Calculated values of formation energy and density for 11 crystals that contain antimony follow. Method: PBE. Program: SIESTA. As a rule PBE gives slightly larger volumes than experiment, hence slightly lower densities. These calculations do not show whether all of these crystals can be made. Some exist only on paper.

```
crystal,structure,formation energy (eV/atom),density (g/cm³)
In5Sb2As2P,R3m,-0.16,5.2
Ni2SbAs,P-6m2,-0.17,8.0
AlIn5SbAs3P2,P1,-0.26,4.8
AlSb,NiAs type,0.02,5.1
GaInSb2,R-3m,0.03,6.5
K3SbTe4,R3c,-0.71,4.0
Ag5HgSbO6,P-31c,-0.50,8.0
AlSb,Pa-3,-0.07,4.4
BaMnSb2,I4/mmm,-0.52,5.8
GaIn3Sb4,R3m,-0.12,5.3
PdPtBiSb,P3m1,-0.29,11.6
```

No trend links the density to the formation energy among the listed crystals. K3SbTe4 sits at the bottom in density with 4.0 g/cm³. PdPtBiSb sits at the top with 11.6 g/cm³.